Computed mean nearest-neighbour distance, shear modulus and bulk modulus across crystals of two elements

Calculations with LDA in GPAW gave the mean nearest-neighbour distance, shear modulus and bulk modulus of 6 crystals of two elements, which are listed here.

| crystal | mean nearest-neighbour distance (Å) | shear modulus (GPa) | bulk modulus (GPa) |
|---|---|---|---|
| Li3Bi (Fm-3m) | 2.840 | 25.14 | 33.04 |
| Ge7C (P-43m) | 2.208 | 53.24 | 89.14 |
| InP (rock salt) | 2.705 | 43.01 | 90.96 |
| HfO2 (rutile) | 2.065 | 107.28 | 242.07 |
| CdAu (CsCl type) | 2.843 | 17.16 | 134.29 |
| Hg2Ir (P4/mmm) | 2.717 | 56.56 | 142.76 |

Crystals with a higher shear modulus tend to have a smaller mean nearest-neighbour distance. The tendency does not hold for Hg2Ir and Ge7C. The shear modulus of Hg2Ir is higher, 56.56 GPa against 53.24 GPa, but its mean nearest-neighbour distance, 2.717 Å, is larger than that of Ge7C, 2.208 Å. At 2.843 Å, the mean nearest-neighbour distance of CdAu is the largest in the set. That of HfO2, 2.065 Å, is the smallest.